The table lists the density of states near the Fermi level and Fermi velocity of 7 crystals that contain carbon, which we calculate with RPBE in the unnamed plane-wave code.

| crystal | DOS within 0.2 eV of the Fermi level (states/eV per atom) | mean Fermi velocity (×10⁵ m/s) |
|---|---|---|
| V2CN (R-3m) | 0.56 | 3.67 |
| TiWPC (R3m) | 0.55 | 3.73 |
| TiWBC (R3m) | 0.39 | 4.41 |
| Ti2CN (R-3m) | 0.34 | 5.83 |
| TiWCN (R3m) | 0.34 | 6.04 |
| Zr2CN (R-3m) | 0.26 | 8.01 |
| TiWCO (R3m) | 0.26 | 5.16 |

In most cases, the crystal with the higher Fermi velocity has the lower density of states near the Fermi level. Compared with TiWCO, TiWCN has a higher Fermi velocity (6.04 ×10⁵ m/s against 5.16 ×10⁵ m/s) but a higher density of states near the Fermi level (0.34 states/eV per atom against 0.26 states/eV per atom), contrary to the trend.